# Calculated mean nearest-neighbour distance, maximum zone-centre phonon frequency without LO shift and bulk modulus for a set of crystals that contain silicon

This table gives calculated values of the mean nearest-neighbour distance, maximum zone-centre phonon frequency without LO shift and bulk modulus for 10 crystals that contain silicon. The calculations used PET-OMAD-S and were carried out in UPET.

```json
[
  {"crystal": "Si3Pb2C5 (R3m)", "mean nearest-neighbour distance (Å)": 1.9755, "max. phonon at Γ, no LO shift (cm⁻¹)": 850.64, "bulk modulus (GPa)": 156.08},
  {"crystal": "SiGe (wurtzite)", "mean nearest-neighbour distance (Å)": 2.3925, "max. phonon at Γ, no LO shift (cm⁻¹)": 400.20, "bulk modulus (GPa)": 76.95},
  {"crystal": "TaSi5Ge6 (C2)", "mean nearest-neighbour distance (Å)": 2.4134, "max. phonon at Γ, no LO shift (cm⁻¹)": 384.66, "bulk modulus (GPa)": 75.85},
  {"crystal": "Si5Sn3 (C2/c)", "mean nearest-neighbour distance (Å)": 2.4402, "max. phonon at Γ, no LO shift (cm⁻¹)": 464.01, "bulk modulus (GPa)": 63.49},
  {"crystal": "Si3GeSn2 (P3m1)", "mean nearest-neighbour distance (Å)": 2.4835, "max. phonon at Γ, no LO shift (cm⁻¹)": 436.02, "bulk modulus (GPa)": 60.17},
  {"crystal": "ZrVSi2 (Pmmm)", "mean nearest-neighbour distance (Å)": 2.6421, "max. phonon at Γ, no LO shift (cm⁻¹)": 407.68, "bulk modulus (GPa)": 140.81},
  {"crystal": "VW2Si4Ge2 (C2/m)", "mean nearest-neighbour distance (Å)": 2.5790, "max. phonon at Γ, no LO shift (cm⁻¹)": 390.37, "bulk modulus (GPa)": 191.90},
  {"crystal": "TaW2Si6 (Fmmm)", "mean nearest-neighbour distance (Å)": 2.6202, "max. phonon at Γ, no LO shift (cm⁻¹)": 402.15, "bulk modulus (GPa)": 201.09},
  {"crystal": "TaBeSi (P6_3/mmc)", "mean nearest-neighbour distance (Å)": 2.2961, "max. phonon at Γ, no LO shift (cm⁻¹)": 735.39, "bulk modulus (GPa)": 170.44},
  {"crystal": "Si3Sn3N8 (R3)", "mean nearest-neighbour distance (Å)": 1.8067, "max. phonon at Γ, no LO shift (cm⁻¹)": 933.25, "bulk modulus (GPa)": 173.36}
]
```

- No evident connection between the bulk modulus and the maximum zone-centre phonon frequency without LO shift can be discerned in these data.
- A comparison of averages gives a mean bulk modulus of 101.22 GPa for the 4 crystals that contain germanium, against 150.88 GPa for all other entries.
- The bulk modulus ranges from 60.17 GPa for Si3GeSn2 to 201.09 GPa for TaW2Si6.